This table lists the densities of states near the Fermi level of 12 crystals that contain indium, as calculated with PBEsol in PySCF 2.15.1. All calculations start from structures relaxed with r2SCAN. The mean atomic mass is not a calculated result but follows from the formula.

```json
[
  {"crystal": "GaInSbAs", "structure": "P3m1", "mean atomic mass (u)": 95.3, "DOS within 0.2 eV of the Fermi level (states/eV per atom)": 0.124},
  {"crystal": "In3Cu", "structure": "P6_3/mmc", "mean atomic mass (u)": 102.0, "DOS within 0.2 eV of the Fermi level (states/eV per atom)": 0.398},
  {"crystal": "LaInN2", "structure": "P4/mmm", "mean atomic mass (u)": 70.4, "DOS within 0.2 eV of the Fermi level (states/eV per atom)": 0.348},
  {"crystal": "InBi", "structure": "zinc blende", "mean atomic mass (u)": 161.9, "DOS within 0.2 eV of the Fermi level (states/eV per atom)": 0.104},
  {"crystal": "MnIn2", "structure": "P4/mmm", "mean atomic mass (u)": 94.9, "DOS within 0.2 eV of the Fermi level (states/eV per atom)": 0.661},
  {"crystal": "Cs2InTlCl6", "structure": "P4/mmm", "mean atomic mass (u)": 79.8, "DOS within 0.2 eV of the Fermi level (states/eV per atom)": 0.154},
  {"crystal": "GaInSbP", "structure": "P3m1", "mean atomic mass (u)": 84.3, "DOS within 0.2 eV of the Fermi level (states/eV per atom)": 0.173},
  {"crystal": "InCu4Ag", "structure": "F-43m", "mean atomic mass (u)": 79.5, "DOS within 0.2 eV of the Fermi level (states/eV per atom)": 0.370},
  {"crystal": "InSb", "structure": "rock salt", "mean atomic mass (u)": 118.3, "DOS within 0.2 eV of the Fermi level (states/eV per atom)": 0.632},
  {"crystal": "InCu4Au", "structure": "F-43m", "mean atomic mass (u)": 94.3, "DOS within 0.2 eV of the Fermi level (states/eV per atom)": 0.370},
  {"crystal": "InAgSe2", "structure": "R-3m", "mean atomic mass (u)": 95.2, "DOS within 0.2 eV of the Fermi level (states/eV per atom)": 0.351},
  {"crystal": "In3Cu", "structure": "Cu3Au type", "mean atomic mass (u)": 102.0, "DOS within 0.2 eV of the Fermi level (states/eV per atom)": 0.436}
]
```

The highest density of states near the Fermi level in the table belongs to MnIn2 (0.661 states/eV per atom), the lowest to InBi (0.104 states/eV per atom). No clear relation between mean atomic mass and density of states near the Fermi level can be seen in this table. A similar mean atomic mass does not imply a similar density of states near the Fermi level: MnIn2 and InCu4Au have 94.9 u and 94.3 u, but 0.661 states/eV per atom and 0.370 states/eV per atom.